Calculated degree of spin polarisation near the Fermi level, mean nearest-neighbour distance, net spin moment per atom and density for crystals that contain iron

The values of degree of spin polarisation near the Fermi level, mean nearest-neighbour distance, net spin moment per atom and density shown here for 11 crystals that contain iron were obtained from calculations with PBE, run in the unnamed plane-wave code.

| crystal | structure | degree of spin polarisation (%) | mean nearest-neighbour distance (Å) | net moment per atom (μB) | density (g/cm³) |
|---|---|---|---|---|---|
| Ta4Fe2IrOs | R-3m | 28.26 | 2.71 | 0.44 | 16.20 |
| Mn3FeNi3Pt | P-4m2 | 7.11 | 2.57 | 1.87 | 9.70 |
| Fe3CoCuPd | Amm2 | 57.15 | 2.53 | 1.67 | 8.87 |
| FeNi | Cccm | 64.31 | 2.50 | 1.62 | 8.38 |
| Fe2Ni | I4/mmm | 36.65 | 2.49 | 1.88 | 8.23 |
| Fe2CoNi | Imm2 | 53.74 | 2.47 | 1.81 | 8.41 |
| Mn3FeAs4 | Pm | 47.03 | 2.36 | 0.69 | 7.69 |
| CaLaFe2O6 | Fm-3m | 50.68 | 2.07 | 0.64 | 5.76 |
| Fe7CoN2 | P4/mmm | 53.91 | 2.04 | 1.88 | 7.37 |
| AlFe6PN2 | I-42m | 12.95 | 1.99 | 0.47 | 6.89 |
| FeCoB2 | I-4m2 | 47.26 | 1.96 | 0.41 | 7.13 |

Of all the entries, Ta4Fe2IrOs reaches the highest density and CaLaFe2O6 the lowest, with 16.20 g/cm³ and 5.76 g/cm³ respectively. There is a general tendency for a higher density to go with a larger mean nearest-neighbour distance. The tendency does not hold for FeCoB2 and CaLaFe2O6. Although the density of FeCoB2 is higher (7.13 g/cm³ compared with 5.76 g/cm³), its mean nearest-neighbour distance of 1.96 Å is smaller than the 2.07 Å of CaLaFe2O6.